The table lists 9 films with (11-20) faces with their electron affinity, ionisation energy and band gap. All values were calculated with LDA in GPAW. The geometries come from an earlier relaxation with PBEsol.

| crystal | crystal structure | film | electron affinity (eV) | ionisation energy (eV) | band gap (eV) |
|---|---|---|---|---|---|
| Si3SnC4(11-20) | P3m1 | 6.4 Å | 4.684 | 5.372 | 0.69 |
| AlAuTe2(11-20) | P3m1 | 6.6 Å | 4.653 | 5.193 | 0.54 |
| Cd3TeSe2(11-20) | P3m1 | 8.8 Å | 4.525 | 5.722 | 1.20 |
| AlGaSbP(11-20) | P3m1 | 8.2 Å | 4.100 | 5.256 | 1.16 |
| MgZnO2(11-20) | P3m1 | 4.9 Å | 3.904 | 6.087 | 2.18 |
| Zn2TeSe(11-20) | P3m1 | 6.2 Å | 3.756 | 5.843 | 2.09 |
| ZnTe(11-20) | wurtzite | 10.7 Å | 3.640 | 5.481 | 1.84 |
| Ga2AsN(11-20) | P3m1 | 3.6 Å | 3.413 | 5.399 | 1.99 |
| K2PtC2(11-20) | – | 10 Å, K at the surface | 2.029 | 2.616 | 0.59 |

MgZnO2(11-20) has the highest ionisation energy in the table, at 6.087 eV. K2PtC2(11-20) has the lowest ionisation energy, at 2.616 eV. Here ionisation energy and band gap mostly rise together. A higher ionisation energy usually comes with a larger band gap. Cd3TeSe2(11-20) and Ga2AsN(11-20) break the pattern. With 5.722 eV against 5.399 eV, Cd3TeSe2(11-20) has the higher ionisation energy. Its band gap of 1.20 eV is smaller than the 1.99 eV of Ga2AsN(11-20). With 5.372 eV and 5.399 eV, Si3SnC4(11-20) and Ga2AsN(11-20) are nearly level in ionisation energy. In band gap they differ clearly: 0.69 eV against 1.99 eV. Take the averages. The 3 crystals that contain zinc come to 5.804 eV in ionisation energy, and the rest to 4.926 eV.